## Crystals of space group P6_3/mmc that contain selenium: band gaps

Below you find the band gaps of 7 crystals of space group P6_3/mmc that contain selenium. None of these values were measured. They were calculated with LAK in VASP 6.6.1. Before these calculations, the structures were relaxed. The method used for that step was PBE+D3(BJ). The mean atomic mass is not a calculated result. It follows directly from the chemical formula.

| crystal | band gap (eV) | mean atomic mass (u) |
|---|---|---|
| WSe2 | 1.067 | 114 |
| TaSe2 | 0.000 | 113 |
| W3MoSe8 | 1.008 | 107 |
| InSe | 1.187 | 97 |
| MoSe2 | 0.907 | 85 |
| NbSe2 | 0.000 | 84 |
| GaSe | 1.530 | 74 |

A similar mean atomic mass does not mean a similar band gap. WSe2 has 114 u and TaSe2 has 113 u. Yet their band gap values are 1.067 eV and 0.000 eV. The mean atomic mass and the band gap do not follow each other in any clear way. Knowing one does not tell you the other in this table.